Below you'll find 6 sheets that contain chlorine with their net spin moment per atom and band gap. These are calculated values. The method was r2SCAN+rVV10, run in VASP 6.6.1. The geometries come from an earlier relaxation with PBE+D3(BJ). That is not the method behind the values here.

| crystal | form | net moment per atom (μB) | band gap (eV) |
|---|---|---|---|
| Ti2Br3Cl3 | single layer | 0.25 | 0.5 |
| TiCl3 | 2 layers | 0.25 | 0.3 |
| VCl3 | single layer | 0.50 | 0.6 |
| NiICl | 3 layers | 0.66 | 0.0 |
| VClO | single layer | 0.67 | 0.2 |
| Ca2FeClO3 | 2 layers | 0.67 | 0.0 |

Crystals with a larger band gap mostly have a smaller net spin moment per atom. It is a tendency, not a strict rule. Against this, VCl3 has a larger band gap than TiCl3 (0.6 eV against 0.3 eV). Its net spin moment per atom, 0.50 μB, is larger than that of TiCl3, 0.25 μB.